Band gaps of crystals with the cubic perovskite structure that contain oxygen

For 12 crystals with the cubic perovskite structure that contain oxygen, the band gaps were calculated with PW91 in FLEUR and collected in the table below. Before these calculations, all structures were relaxed with PBEsol. Mean atomic masses were taken from the formulas, not from the calculations.

| crystal | mean atomic mass (u) | band gap (eV) |
|---|---|---|
| LaGaO3 | 51.33 | 3.5 |
| BaTiO3 | 46.64 | 1.8 |
| PbZrO3 | 69.28 | 2.5 |
| CaTiO3 | 27.19 | 1.9 |
| ScBiO3 | 60.39 | 0.8 |
| AlBiO3 | 56.79 | 1.6 |
| BaZrO3 | 55.31 | 3.3 |
| PbTiO3 | 60.61 | 1.6 |
| LaAlO3 | 42.78 | 3.6 |
| TaAgO3 | 67.36 | 0.0 |
| LaCoO3 | 49.17 | 0.0 |
| ScAgO3 | 40.16 | 0.0 |

Knowing the band gap of a crystal here gave no clear indication of its mean atomic mass. With PW91, calculated band gaps usually came out smaller than measured values.